Density of states near the Fermi level, outward shift of the neighbours, defect formation energy and maximum shift of a host atom of point defects in crystals that contain hafnium from calculation

Collected here are the density of states near the Fermi level, outward shift of the neighbours, defect formation energy and maximum shift of a host atom of 15 point defects in crystals that contain hafnium. None of the values is taken from experiment, since each was obtained in a PBE calculation with the unnamed code.

| crystal | crystal structure | defect | DOS within 0.4 eV of the Fermi level (states/eV per atom) | mean outward shift of neighbours (Å) | defect formation energy (eV) | max. shift of a host atom (Å) |
|---|---|---|---|---|---|---|
| HfPdBi | I4mm | Bi-on-Hf antisite, cell of 27 atoms | 0.586 | 0.261 | 1.059 | 0.261 |
| Zr6HfC2N5 | Cm | Zr vacancy (site 5 of 6), cell of 27 atoms | 0.218 | 0.113 | 4.204 | 0.140 |
| HfNbN2 | Pmma | Nb vacancy, cell of 31 atoms | 0.389 | 0.104 | 1.498 | 0.134 |
| Hf4CN2 | I-4m2 | Hf vacancy (5-fold site), cell of 34 atoms | 0.452 | 0.100 | 4.210 | 0.139 |
| Hf2TiWC4 | C2/m | W vacancy, cell of 31 atoms | 0.259 | 0.092 | 5.563 | 0.123 |
| ZrHf3C4 | Pmmm | C vacancy (site 1 of 3), cell of 31 atoms | 0.198 | 0.078 | 1.246 | 0.084 |
| Hf3NbC4 | R-3m | Nb vacancy, cell of 31 atoms | 0.265 | 0.076 | 7.205 | 0.082 |
| HfTaNb2C3 | R3m | C vacancy (next to 3 Hf and 3 Ta), cell of 27 atoms | 0.449 | 0.054 | 1.776 | 0.083 |
| HfTa3C4 | R-3m | Hf-on-Ta antisite, +3% biaxial strain in the (111) plane, cell of 32 atoms | 0.309 | 0.029 | −0.954 | 0.030 |
| HfCoNiSi2 | I-4m2 | Hf vacancy, cell of 24 atoms | 0.668 | −0.002 | 3.574 | 0.068 |
| ZrHf | WC type | Hf-on-Zr antisite, cell of 36 atoms | 1.009 | −0.009 | 0.003 | 0.010 |
| ZrHf6TiC2N6 | Pm | C-on-N antisite (site 1 of 6), cell of 32 atoms | 0.300 | −0.016 | 1.230 | 0.021 |
| Hf2TiCN2 | Imm2 | Ti-on-Hf antisite (site 2 of 2), cell of 30 atoms | 0.321 | −0.028 | 0.145 | 0.062 |
| HfTi3CN3 | R3m | Ti-on-Hf antisite, cell of 32 atoms | 0.372 | −0.044 | −0.125 | 0.046 |
| HfTi7Si8 | Pm | Ti vacancy (site 2 of 7), cell of 31 atoms | 0.477 | −0.069 | 3.185 | 0.130 |

Crystals with a larger maximum shift of a host atom tend to have a larger outward shift of the neighbours as well, although the trend is not strict. One pair that departs from this trend is the Ti vacancy in HfTi7Si8 and the Hf-on-Ta antisite in HfTa3C4. Although the maximum shift of a host atom of the Ti vacancy in HfTi7Si8 is larger (0.130 Å compared with 0.030 Å), its outward shift of the neighbours of −0.069 Å is smaller than the 0.029 Å found for the Hf-on-Ta antisite in HfTa3C4. The maximum shift of a host atom of the Bi-on-Hf antisite in HfPdBi, 0.261 Å, is the largest in the set, whereas that of the Hf-on-Zr antisite in ZrHf, 0.010 Å, is the smallest. All defects considered are neutral, with energies given for atoms exchanged with the pure elements.